For this report, the lattice parameter c and mean nearest-neighbour distance of 9 crystals of space group R-3m that contain carbon were calculated with PW91 using SIESTA 5.4.2, and the results are collected in the following table.

| crystal | c (Å) | mean nearest-neighbour distance (Å) |
|---|---|---|
| TiAlC2 | 14.71 | 2.16 |
| VAlC2 | 14.76 | 2.10 |
| NbAlC2 | 15.03 | 2.19 |
| ZrAlC2 | 15.06 | 2.25 |
| HfAlC2 | 15.10 | 2.24 |
| HfTiC2 | 15.58 | 2.24 |
| HfTaC2 | 15.84 | 2.27 |
| Zr2CN | 16.17 | 2.33 |
| ZrHfC2 | 16.23 | 2.34 |

Of all the crystals in the table, ZrHfC2 has the largest mean nearest-neighbour distance at 2.34 Å, while VAlC2 has the smallest mean nearest-neighbour distance at 2.10 Å. In most cases, the crystals with a larger mean nearest-neighbour distance are also the ones whose lattice parameter c is larger, so the two properties tend to rise together. When ZrAlC2 and HfTiC2 are compared, the tendency is reversed: ZrAlC2 has the larger mean nearest-neighbour distance, 2.25 Å against 2.24 Å, yet its lattice parameter c is smaller, 15.06 Å against 15.58 Å. For the series TiAlC2 2.16 Å, ZrAlC2 2.25 Å, HfAlC2 2.24 Å, in which a single element moves down its group, the mean nearest-neighbour distance changes irregularly rather than rising or falling throughout.